## Computed density, mean nearest-neighbour distance and band gap for crystals that contain arsenic

Listed here are 14 crystals that contain arsenic with their density, mean nearest-neighbour distance and band gap, calculated with MS2 in GPAW.

| crystal | structure | density (g/cm³) | mean nearest-neighbour distance (Å) | band gap (eV) |
|---|---|---|---|---|
| BAs | zinc blende | 5.23 | 2.0679 | 1.5 |
| Ga3InAs2N2 | Pm | 5.81 | 2.1217 | 0.0 |
| Al2GaAs2P | Imm2 | 3.81 | 2.4204 | 1.8 |
| Al2GaInAs3P | Pm | 4.37 | 2.4444 | 1.5 |
| GaIn2AsP2 | Imm2 | 4.89 | 2.4530 | 0.9 |
| AlGa5As6 | P31m | 4.97 | 2.4581 | 1.0 |
| GaAl3As4 | P-43m | 4.07 | 2.4601 | 1.5 |
| Ga4SbAs3 | P-43m | 5.34 | 2.4970 | 0.4 |
| AlGaIn2As4 | P-42m | 5.11 | 2.5123 | 0.7 |
| Ga2SbAs | P-4m2 | 5.43 | 2.5288 | 0.2 |
| Al2SbAs | P-4m2 | 4.00 | 2.5350 | 1.1 |
| GaInSbAs | Pm | 5.57 | 2.5791 | 0.0 |
| CaMgAsCl | Pmm2 | 2.98 | 2.6409 | 0.2 |
| YAs | rock salt | 5.57 | 2.9010 | 0.0 |

The mean band gap is 1.3 eV over the 6 crystals that contain aluminium and 0.4 eV over the remaining ones. Crystals with a larger band gap mostly have a lower density. An exception is BAs. Its band gap is larger than that of CaMgAsCl (1.5 eV against 0.2 eV), but its density is higher: 5.23 g/cm³ against 2.98 g/cm³.